Listed below are the defect formation energy, outward shift of the neighbours and maximum shift of a host atom of 13 point defects in crystals that contain lanthanum, as calculated with SevenNet-0 in SevenNet.

\begin{tabular}{lrrrrr}
\hline
crystal & crystal structure & defect & defect formation energy (eV) & mean outward shift of neighbours (Å) & max. shift of a host atom (Å) \\
\hline
KLaHf2O6 & I-42m & La-on-Hf antisite, cell of 40 atoms & 3.89 & 0.19 & 0.281 \\
LaAlSi & I4\_1md & La-on-Al antisite, cell of 30 atoms & 1.82 & 0.16 & 0.262 \\
LaSi & Pnma & Si vacancy, cell of 31 atoms & 1.62 & 0.07 & 0.114 \\
RbLaS2 & R-3m & Rb vacancy, cell of 27 atoms & 2.22 & 0.05 & 0.095 \\
KLaTe2 & R-3m & La-on-K antisite, cell of 28 atoms & -0.68 & -0.23 & 0.229 \\
La2BiTe & I4\_1/amd & Bi-on-Te antisite, cell of 32 atoms & 1.14 & 0.00 & 0.012 \\
LaBi2IO4 & P4/mmm & I-on-Bi antisite, cell of 32 atoms & 2.84 & 0.09 & 0.096 \\
LaAs & rock salt & La vacancy, cell of 31 atoms & 4.93 & 0.09 & 0.086 \\
La2C2IBr & – & La vacancy (5-fold site), sheet, cell of 23 atoms & 3.13 & 0.26 & 0.523 \\
LaYTe6 & – & Te vacancy (next to 2 La and 4 Te), sheet, cell of 31 atoms & 0.46 & 0.01 & 0.052 \\
BaLaGaO4 & I4mm & Ga vacancy, cell of 34 atoms & 6.52 & 0.18 & 0.409 \\
La2O3 & P-3m1 & La vacancy, cell of 29 atoms & 2.97 & 0.38 & 0.968 \\
SrLa2Se2S2 & Cc & Sr vacancy, cell of 27 atoms & 4.42 & 0.08 & 0.188 \\
\hline
\end{tabular}

Values of the defect formation energy range from -0.68 eV for the La-on-K antisite in KLaTe2 to 6.52 eV for the Ga vacancy in BaLaGaO4. A broad positive relation between defect formation energy and outward shift of the neighbours is seen: the crystals with a higher defect formation energy mostly show a larger outward shift of the neighbours. An exception to this tendency is provided by the La vacancy in LaAs and the La vacancy in La2O3: the La vacancy in LaAs has the higher defect formation energy of the two (4.93 eV against 2.97 eV), yet its outward shift of the neighbours (0.09 Å) is smaller than that of the La vacancy in La2O3 (0.38 Å). When the table is divided into the 3 crystals that contain tellurium and the others, mean defect formation energies of 0.31 eV and 3.44 eV are found, respectively.

Only neutral defects are considered, with energies referred to the pure elements as the source and sink of atoms.